Below you'll find gap between filled and empty levels, change in volume per atom and distance to the site's neighbours of 15 point defects in crystals that contain tantalum, as calculated with r2SCAN in the unnamed code.

| crystal | crystal structure | defect | gap between filled and empty levels (eV) | change in volume (%) | mean distance to neighbours (Å) |
|---|---|---|---|---|---|
| Ca2Ta2O7 | Fd-3m | S-doped, cell of 44 atoms | 2.2 | 2.69 | 2.337 |
| TaInO4 | P2/c | 12.5% P | 0.0 | 12.73 | 2.526 |
| Ta3NbN4O4 | Cm | 25% C | 0.1 | 1.91 | 2.004 |
| TaNbV2O10 | Pm | 10% N | 0.0 | 0.39 | 1.690 |
| LiTaO3 | R3c | Zn-doped, cell of 70 atoms | 0.0 | 0.59 | 2.156 |
| Ba3SrTa2O9 | P6_3/m | S-doped, cell of 30 atoms | 3.4 | 1.80 | 2.668 |
| YTaO4 | P2/c | Ca-doped, cell of 24 atoms | 0.0 | 0.71 | 2.433 |
| Lu2TaNbO8 | P2 | Br-doped, cell of 24 atoms | 0.8 | 12.62 | 2.566 |
| LuYTa2O8 | C2 | 6.25% N | 1.2 | 0.73 | 1.993 |
| TaNbO5 | P2/m | V-doped, cell of 28 atoms | 1.8 | -1.82 | 1.958 |
| TaBiO4 | P-1 | Se-doped, cell of 24 atoms | 2.4 | 5.54 | 2.555 |
| TaNO | P2_1/c | As-doped, cell of 24 atoms | 0.0 | 3.83 | 2.334 |
| ScTaPb2O6 | Amm2 | In-doped, cell of 30 atoms | 0.7 | -0.14 | 2.228 |
| Ta3N5 | Cmcm | 16.7% Sn | 0.0 | 2.15 | 2.174 |
| Ta2O5 | Cmmm | F-doped, +1.5% biaxial strain in the (001) plane, cell of 28 atoms | 0.0 | -0.24 | 2.150 |

- In general, a larger distance to the site's neighbours comes with a larger change in volume per atom in this table.
- S-doped Ba3SrTa2O9 goes against this: its distance to the site's neighbours is larger than that of As-doped TaNO (2.668 Å against 2.334 Å), yet its change in volume per atom is smaller, 1.80 % against 3.83 %.
- Of all entries, TaInO4 with 12.5% P shows the largest change in volume per atom, 12.73 %, and V-doped TaNbO5 the smallest, -1.82 %.